This brief records the minimum direct gap and ionisation energy calculated for 13 films with (10-10) faces. All values came from r2SCAN calculations run in GPAW. Structure relaxation had been done earlier with PBEsol.

```json
[
  {"crystal": "AlP(10-10)", "crystal structure": "wurtzite", "film": "10.0 Å", "minimum direct gap (eV)": 2.312, "ionisation energy (eV)": 5.97},
  {"crystal": "Li3N(10-10)", "crystal structure": "P6/mmm", "film": "9.4 Å", "minimum direct gap (eV)": 1.409, "ionisation energy (eV)": 2.87},
  {"crystal": "CdSe(10-10)", "crystal structure": "–", "film": "11 Å, Se at the surface", "minimum direct gap (eV)": 1.559, "ionisation energy (eV)": 5.91},
  {"crystal": "ZnS(10-10)", "crystal structure": "wurtzite", "film": "13.1 Å", "minimum direct gap (eV)": 2.838, "ionisation energy (eV)": 6.22},
  {"crystal": "BP(10-10)", "crystal structure": "wurtzite", "film": "8.3 Å", "minimum direct gap (eV)": 1.954, "ionisation energy (eV)": 5.28},
  {"crystal": "AlGaCu2O4(10-10)", "crystal structure": "P-3m1", "film": "12.6 Å", "minimum direct gap (eV)": 1.732, "ionisation energy (eV)": 4.97},
  {"crystal": "Sn(10-10)", "crystal structure": "P6_3/mmc", "film": "4.0 Å, H-capped", "minimum direct gap (eV)": 1.444, "ionisation energy (eV)": 5.00},
  {"crystal": "SiC(10-10)", "crystal structure": "P6_3mc", "film": "10.7 Å, H-capped", "minimum direct gap (eV)": 2.991, "ionisation energy (eV)": 5.21},
  {"crystal": "Zn2TeSe(10-10)", "crystal structure": "–", "film": "7 Å, Se at the surface", "minimum direct gap (eV)": 2.410, "ionisation energy (eV)": 5.93},
  {"crystal": "GaN(10-10)", "crystal structure": "wurtzite", "film": "11.0 Å", "minimum direct gap (eV)": 2.130, "ionisation energy (eV)": 5.95},
  {"crystal": "ZnTe(10-10)", "crystal structure": "–", "film": "7 Å, Te at the surface", "minimum direct gap (eV)": 2.250, "ionisation energy (eV)": 5.40},
  {"crystal": "Li2HfF6(10-10)", "crystal structure": "P-31m", "film": "4.3 Å", "minimum direct gap (eV)": 8.373, "ionisation energy (eV)": 9.14},
  {"crystal": "Cd3TeSe2(10-10)", "crystal structure": "–", "film": "11 Å, Te at the surface", "minimum direct gap (eV)": 1.114, "ionisation energy (eV)": 5.28}
]
```

Where the minimum direct gap was larger, the ionisation energy was usually higher too. SiC(10-10) and GaN(10-10) went against this tendency. SiC(10-10) had the larger minimum direct gap (2.991 eV against 2.130 eV), yet its ionisation energy (5.21 eV) was lower than that of GaN(10-10) (5.95 eV). Across the table, the ionisation energy ranged from 2.87 eV for Li3N(10-10) to 9.14 eV for Li2HfF6(10-10).